### Density and volume per atom of crystals of space group Cm that contain arsenic

The density and volume per atom given here for 9 crystals of space group Cm that contain arsenic are calculated values (r2SCAN, VASP). Mean atomic masses were computed from the formula of each crystal and are not results of the calculations.

| crystal | density (g/cm³) | volume per atom (Å³) | mean atomic mass (u) |
|---|---|---|---|
| Al6AsN5 | 3.527 | 12.038 | 25.57 |
| InB2Bi2As | 7.763 | 22.436 | 104.89 |
| Al6SbAs4P | 3.626 | 23.447 | 51.19 |
| AlGa2In2As3P2 | 4.755 | 23.846 | 68.28 |
| Ga4SbAs3 | 5.361 | 24.216 | 78.18 |
| Al2In3As3P2 | 4.556 | 24.974 | 68.51 |
| GaInAs2 | 5.425 | 25.589 | 83.60 |
| Ga3In4Sb4As3 | 5.549 | 29.502 | 98.59 |
| In5Sb2AsP2 | 5.318 | 29.804 | 95.45 |

The density ranges from 3.527 g/cm³ for Al6AsN5 to 7.763 g/cm³ for InB2Bi2As. With some exceptions, the crystals with a higher density are also those with a higher mean atomic mass. An exception is AlGa2In2As3P2: its density is higher than that of Al2In3As3P2 (4.755 g/cm³ against 4.556 g/cm³), yet its mean atomic mass is lower (68.28 u against 68.51 u). Al2In3As3P2 is the less dense of the two although its atoms are heavier, because its volume per atom is larger (24.974 Å³ against 23.846 Å³ for AlGa2In2As3P2).